Crystals that contain iron: shear modulus and density

For 15 crystals that contain iron, the table reports the shear modulus and density, computed at the PET-OMat-S level in UPET.

| crystal | structure | shear modulus (GPa) | density (g/cm³) |
|---|---|---|---|
| LiFe3Co3Si4 | R3m | 83 | 6.054 |
| Fe2Ni5Pt | Pmmm | 93 | 10.617 |
| FeRe3Si4 | R3 | 95 | 11.357 |
| Lu2Fe3Ru3Si4 | P2/m | 87 | 8.718 |
| Fe4NiPdPt2B4 | Amm2 | 57 | 10.963 |
| MnFe2CoPt2 | P2/m | 59 | 12.611 |
| Fe7Co | Pmmm | 79 | 8.788 |
| V4Fe4N | Imm2 | 89 | 7.248 |
| HfMn3Fe3Si4Ge2 | P1 | 100 | 7.578 |
| GaFe | CsCl type | 56 | 8.606 |
| ZnFeRuGe | I4/mmm | 43 | 9.224 |
| Cr3Fe3Pb2 | P-6m2 | 52 | 10.320 |
| MnFeCo6 | Fm-3m | 77 | 8.741 |
| MnFeNi5Pt | Pmmm | 91 | 10.474 |
| FeCoNi2 | P-3m1 | 83 | 8.766 |

The density ranges from 6.054 g/cm³ for LiFe3Co3Si4 to 12.611 g/cm³ for MnFe2CoPt2. No systematic connection between the density and the shear modulus is apparent in these data. GaFe and FeCoNi2 differ little in the density, at 8.606 g/cm³ and 8.766 g/cm³, but their shear modulus, 56 GPa and 83 GPa, is distinctly different.